Crystals that contain platinum, with c-axis products of resistivity and mean free path

We calculated the c-axis products of resistivity and mean free path of 8 crystals that contain platinum with r2SCAN, using the unnamed code. The table collects the results. The geometries come from an earlier relaxation with PBEsol, not from the method used for the values. The mean atomic mass is not a calculated result. It follows from the formula.

```
crystal,structure,mean atomic mass (u),c-axis product of resistivity and mean free path (×10⁻¹⁶ Ω m²)
YPt5,P6/mmm,177,6.587
PtTe,WC type,161,6.619
AlNiPt,I4mm,94,9.756
PtSnO2,R-3m,86,57.658
TiAlCoPt,P4mm,82,35.165
Ti2AlPt,I4/mmm,79,11.824
Al2CuPt,P4/mmm,78,9.159
CoPtO2,R-3m,72,37287.358
```

Crystals with a higher mean atomic mass mostly have a smaller c-axis product of resistivity and mean free path. Al2CuPt and PtSnO2 are one counterexample. The mean atomic mass of PtSnO2 (86 u) is higher than that of Al2CuPt (78 u), but the c-axis product of resistivity and mean free path of PtSnO2 (57.658 ×10⁻¹⁶ Ω m²) is larger than that of Al2CuPt (9.159 ×10⁻¹⁶ Ω m²).